# Point defects in crystals that contain antimony: maximum gap near the Fermi level, change in volume per atom and distance to the site's neighbours

Each row of the table is one of 10 point defects in crystals that contain antimony, and the columns give the maximum gap near the Fermi level, change in volume per atom and distance to the site's neighbours. All values come from calculations with r2SCAN, run in the unnamed plane-wave code.

| crystal | crystal structure | defect | max. gap near the Fermi level (eV) | change in volume (%) | mean distance to neighbours (Å) |
|---|---|---|---|---|---|
| ScSbO4 | I-4 | Cd-doped, cell of 48 atoms | 3.6 | -3.039 | 2.12 |
| Al4GaSb5 | Imm2 | S-doped, cell of 30 atoms | 0.9 | -1.689 | 2.50 |
| Al2SbAs | P3m1 | 16.7% Zn | 0.5 | -0.533 | 2.50 |
| Ga2SbAs | P-4m2 | Zn-doped, cell of 32 atoms | 0.2 | -0.397 | 2.53 |
| Al6InSb7 | R3m | 14.3% Si | 0.9 | -3.249 | 2.54 |
| Zr3Ni3Sb4 | I-43d | Co-doped, cell of 40 atoms | 0.5 | 0.053 | 2.63 |
| HfTi2Pt4Sb4 | I-42m | Zr-doped, cell of 44 atoms | 1.1 | 0.711 | 2.71 |
| Al2InSb3 | Cm | Mg-doped, cell of 24 atoms | 1.1 | 0.973 | 2.78 |
| K2NbSbO6 | Pmm2 | Sr-doped, cell of 40 atoms | 1.1 | 2.117 | 2.78 |
| IrSb3 | Im-3 | Pb-doped, cell of 32 atoms | 0.2 | 0.611 | 2.85 |

Looking at the change in volume per atom and the distance to the site's neighbours side by side, the two tend to rise together. Compare Al2SbAs with 16.7% Zn with Al6InSb7 with 14.3% Si. Although Al2SbAs with 16.7% Zn has the larger change in volume per atom (-0.533 %, against -3.249 % for Al6InSb7 with 14.3% Si), its distance to the site's neighbours of 2.50 Å is smaller than the 2.54 Å of Al6InSb7 with 14.3% Si. Pb-doped IrSb3 has the largest distance to the site's neighbours in this set, 2.85 Å, while Cd-doped ScSbO4 has the smallest, 2.12 Å.